### Crystals of space group P-6m2 that contain iodine: calculated formation energy, lattice parameter a and band gap

This table gives formation energy, lattice parameter a and band gap for 7 crystals of space group P-6m2 that contain iodine. The values are not measured. They were calculated with rVV10, using VASP. The mean atomic mass in the table is not a result of the calculations. It follows directly from the chemical formula.

| crystal | formation energy (eV/atom) | a (Å) | mean atomic mass (u) | band gap (eV) |
|---|---|---|---|---|
| In2IN | 0.0592 | 3.736 | 92.64 | 0.00 |
| Ga2IN | −0.0648 | 3.336 | 70.09 | 0.00 |
| PbBiAsI2 | −0.2620 | 4.739 | 148.98 | 0.00 |
| Al2IN | −0.3738 | 3.245 | 48.72 | 0.00 |
| LuPbAsI2 | −0.6062 | 4.586 | 142.18 | 0.80 |
| ScPbAsI2 | −0.6265 | 4.446 | 116.18 | 0.73 |
| YPbAsI2 | −0.6434 | 4.653 | 124.97 | 0.63 |

PbBiAsI2 has the largest lattice parameter a, 4.739 Å. Al2IN has the smallest, 3.245 Å. The lattice parameter a and the mean atomic mass tend to rise together: a larger lattice parameter a usually goes with a higher mean atomic mass. Compare YPbAsI2 and LuPbAsI2. YPbAsI2 has the larger lattice parameter a, 4.653 Å against 4.586 Å. Its mean atomic mass, however, is lower: 124.97 u against 142.18 u. Consider the series Al2IN 3.245 Å, Ga2IN 3.336 Å, In2IN 3.736 Å. One element is replaced by the next one down the same group, and each time the lattice parameter a increases. Averaged over the 4 crystals that contain lead, the lattice parameter a is 4.606 Å. Averaged over the rest, it is 3.439 Å.